## Crystals with the hcp structure: mean nearest-neighbour distance, Fermi velocity and density of states near the Fermi level

Below are the mean nearest-neighbour distance, Fermi velocity and density of states near the Fermi level for 9 crystals with the hcp structure. All values were calculated with vdW-DF-cx using SIESTA.

| crystal | mean nearest-neighbour distance (Å) | mean Fermi velocity (×10⁵ m/s) | DOS within 0.2 eV of the Fermi level (states/eV per atom) |
|---|---|---|---|
| Zn | 2.6363 | 14.72 | 0.2 |
| Cd | 2.9505 | 13.04 | 0.2 |
| Ag | 2.8934 | 13.37 | 0.3 |
| Au | 2.9076 | 13.20 | 0.3 |
| Cu | 2.5318 | 10.27 | 0.3 |
| Tl | 3.4320 | 11.24 | 0.4 |
| Os | 2.6780 | 7.98 | 0.6 |
| Ru | 2.6403 | 6.49 | 0.8 |
| Ti | 2.8510 | 2.75 | 1.1 |

For these crystals, the mean nearest-neighbour distance does not follow the Fermi velocity in any clear way. For the mean nearest-neighbour distance, the extremes are Tl at 3.4320 Å and Cu at 2.5318 Å.